Each of the 13 crystals that contain platinum in this table has its net spin moment per atom and maximum zone-centre phonon frequency without LO shift from a PBEsol calculation run in VASP 6.6.1.

```json
[
  {"crystal": "Al2CoPt", "structure": "P4/mmm", "net moment per atom (μB)": 0.2, "max. phonon at Γ, no LO shift (cm⁻¹)": 416},
  {"crystal": "Mn2CoPt", "structure": "P4/mmm", "net moment per atom (μB)": 2.2, "max. phonon at Γ, no LO shift (cm⁻¹)": 302},
  {"crystal": "CoNiPdPt", "structure": "P4mm", "net moment per atom (μB)": 0.8, "max. phonon at Γ, no LO shift (cm⁻¹)": 254},
  {"crystal": "FeCoNiPt", "structure": "Pmm2", "net moment per atom (μB)": 1.4, "max. phonon at Γ, no LO shift (cm⁻¹)": 251},
  {"crystal": "FeCo2Pt", "structure": "P4/mmm", "net moment per atom (μB)": 1.6, "max. phonon at Γ, no LO shift (cm⁻¹)": 246},
  {"crystal": "CoPt", "structure": "C2/m", "net moment per atom (μB)": 1.1, "max. phonon at Γ, no LO shift (cm⁻¹)": 240},
  {"crystal": "CoPdPtRu", "structure": "Pmmm", "net moment per atom (μB)": 0.6, "max. phonon at Γ, no LO shift (cm⁻¹)": 234},
  {"crystal": "MnNiPtGe", "structure": "F-43m", "net moment per atom (μB)": 1.0, "max. phonon at Γ, no LO shift (cm⁻¹)": 220},
  {"crystal": "Fe2PtSn", "structure": "F-43m", "net moment per atom (μB)": 1.3, "max. phonon at Γ, no LO shift (cm⁻¹)": 205},
  {"crystal": "MnPt", "structure": "CsCl type", "net moment per atom (μB)": 2.2, "max. phonon at Γ, no LO shift (cm⁻¹)": 205},
  {"crystal": "FeAuPt2", "structure": "P4/mmm", "net moment per atom (μB)": 1.0, "max. phonon at Γ, no LO shift (cm⁻¹)": 187},
  {"crystal": "Fe2PtPb", "structure": "F-43m", "net moment per atom (μB)": 1.4, "max. phonon at Γ, no LO shift (cm⁻¹)": 174},
  {"crystal": "CePt", "structure": "CsCl type", "net moment per atom (μB)": 0.4, "max. phonon at Γ, no LO shift (cm⁻¹)": 101}
]
```

No other crystal in the table reaches the maximum zone-centre phonon frequency without LO shift of Al2CoPt, 416 cm⁻¹, and none falls below that of CePt, 101 cm⁻¹. In this table, maximum zone-centre phonon frequency without LO shift and net spin moment per atom show no clear relation.